For 6 crystals of space group Cm, the table reports band gaps as obtained from calculations with LDA. These calculations were carried out in CP2K 2026.2. All calculations start from structures that had been relaxed with PBEsol. Unlike the other columns, the mean atomic mass comes from the formula alone.

| crystal | mean atomic mass (u) | band gap (eV) |
|---|---|---|
| Zn2CdHgP2BrCl | 77.63 | 1.2 |
| Ge5Te2Se2S | 80.84 | 0.3 |
| MgSnO3 | 38.20 | 1.6 |
| Cd3HgTe4 | 131.03 | 0.2 |
| Al2GaIn3As3P3 | 65.49 | 0.8 |
| Ga4InSb2As3 | 86.20 | 0.0 |

In most cases, a larger band gap goes with a lower mean atomic mass. Zn2CdHgP2BrCl runs against this tendency when compared with Al2GaIn3As3P3. Its band gap is larger, with 1.2 eV as opposed to 0.8 eV. Its mean atomic mass, however, is higher, with 77.63 u as opposed to 65.49 u. At 1.6 eV, the band gap of MgSnO3 is the largest in the set. At 0.0 eV, that of Ga4InSb2As3 is the smallest.